Below you'll find the density, bulk modulus and Young's modulus of 14 crystals that contain caesium. Everything was calculated in SevenNet at the SevenNet-l3i5+D3(BJ) level.

| crystal | density (g/cm³) | bulk modulus (GPa) | Young's modulus (GPa) |
|---|---|---|---|
| Cs2ZnCdO3 (Pc) | 6.085 | 60 | 61.4 |
| CsRbNaScF6 (F-43m) | 3.945 | 38 | 55.0 |
| Cs2CdSeSO6 (R3m) | 4.771 | 36 | 42.3 |
| Cs2CdS2O6 (R-3m) | 4.503 | 32 | 41.8 |
| CsRbF2 (P4/mmm) | 4.801 | 29 | 24.9 |
| CsRbSnF6 (P-3m1) | 4.476 | 24 | 29.8 |
| CsRbCl2 (P4/mmm) | 3.628 | 18 | 26.4 |
| CsN3 (P4/mmm) | 3.183 | 17 | 15.9 |
| Cs2GeI3Cl3 (R3m) | 4.181 | 13 | 12.9 |
| Cs2PbI3Cl3 (R3m) | 4.599 | 13 | 10.6 |
| CsKSI3Br3 (R3m) | 4.210 | 13 | 7.2 |
| Cs2SnI3Cl3 (R3m) | 4.189 | 12 | 12.6 |
| Cs3Rb5O4 (Cm) | 3.742 | 12 | 10.2 |
| Cs2SI3Br3 (R3m) | 4.407 | 11 | 8.3 |

Of all the crystals listed, Cs2ZnCdO3 comes out with the highest bulk modulus, 60 GPa, while Cs2SI3Br3 has the lowest, 11 GPa. In most cases, a crystal with a higher Young's modulus also has a higher bulk modulus. It doesn't hold for Cs2SnI3Cl3 compared with CsKSI3Br3. Its Young's modulus is higher (12.6 GPa against 7.2 GPa), yet its bulk modulus, at 12 GPa, is lower than that of CsKSI3Br3, at 13 GPa.